Effective hole mass, lattice parameter c, density and volume per atom for a set of crystals of space group Cc that contain arsenic

The table lists 6 crystals of space group Cc that contain arsenic. For each one it gives the effective hole mass, lattice parameter c, density and volume per atom. All values were calculated with PBEsol in the unnamed code.

| crystal | hole mass (mₑ) | c (Å) | density (g/cm³) | volume per atom (Å³) |
|---|---|---|---|---|
| AgHgAsS3 | 0.835 | 7.620 | 6.192 | 21.4 |
| Al3AsP2 | 0.311 | 6.779 | 2.842 | 21.2 |
| AlGaInAs2P | 0.147 | 6.994 | 4.625 | 23.5 |
| Ga2InAsP2 | 0.145 | 6.889 | 4.805 | 22.5 |
| AlGaInAs3 | 0.101 | 7.102 | 4.950 | 24.4 |
| GaIn2AsP2 | 0.097 | 7.067 | 4.964 | 24.3 |

The lattice parameter c ranges from 6.779 Å for Al3AsP2 up to 7.620 Å for AgHgAsS3. There is a clear trend. A larger lattice parameter c tends to come with a higher density. A few crystals may break it. The tendency does not hold for AlGaInAs2P and Ga2InAsP2. With 6.994 Å against 6.889 Å, AlGaInAs2P has the larger lattice parameter c, but with 4.625 g/cm³ against 4.805 g/cm³, its density is lower.